This table collects maximum zone-centre phonon frequency without LO shift, bulk modulus, effective hole mass and volume per atom for 9 crystals of space group C2/m, all obtained from PBEsol calculations in the unnamed code.

```
crystal	max. phonon at Γ, no LO shift (cm⁻¹)	bulk modulus (GPa)	hole mass (mₑ)	volume per atom (Å³)
SrCaCd4P4	292.6	62	0.2	22.402
YSc3Al2N6	644.2	203	0.4	10.906
HfCu2Se3	246.5	56	0.4	20.064
Y2Si2Se7	422.4	40	0.4	27.327
Sc6InN7	622.6	208	0.5	11.347
Ti3Pb2O8	661.5	95	0.6	13.522
Si3Ge2SnN8	859.8	255	0.6	9.638
YSc2In2N5	575.7	185	0.7	12.344
Si3GeO8	897.2	276	1.3	8.227
```

The extremes of effective hole mass are 1.3 mₑ for Si3GeO8 and 0.2 mₑ for SrCaCd4P4. As a rule, the maximum zone-centre phonon frequency without LO shift is higher for the crystals whose effective hole mass is larger. The tendency does not hold for YSc2In2N5 and YSc3Al2N6. Although YSc2In2N5 has the larger effective hole mass, 0.7 mₑ against 0.4 mₑ, its maximum zone-centre phonon frequency without LO shift of 575.7 cm⁻¹ is lower than the 644.2 cm⁻¹ of YSc3Al2N6. For the 3 crystals that contain silicon, the mean effective hole mass is 0.8 mₑ, compared with 0.5 mₑ for the others.